**Sheets that contain chlorine: band gap, ionisation energy and electron affinity**

Listed here are 6 sheets that contain chlorine and their band gap, ionisation energy and electron affinity, each value calculated by VASP with HSEsol. The input structures are PBE+D3(BJ) relaxed structures.

```
crystal                       form  band gap (eV)  ionisation energy (eV)  electron affinity (eV)
MgCl2      turned 180°, Cl over Cl            7.2                   9.230                     2.0
TiCdCl6               single layer            3.3                   8.765                     5.4
CdHgCl4                   2 layers            3.8                   8.593                     4.8
NaBiCl4               single layer            3.7                   8.314                     4.6
ZrTiN2Cl2             single layer            2.1                   7.414                     5.3
ZrNCl                     3 layers            2.8                   7.280                     4.5
```

On the whole, ionisation energy follows band gap: the larger the band gap, the higher the ionisation energy, with exceptions. CdHgCl4 and TiCdCl6 go against this: CdHgCl4 has the larger band gap (3.8 eV against 3.3 eV) but the lower ionisation energy (8.593 eV against 8.765 eV). Band gap spans from 2.1 eV for ZrTiN2Cl2 to 7.2 eV for MgCl2.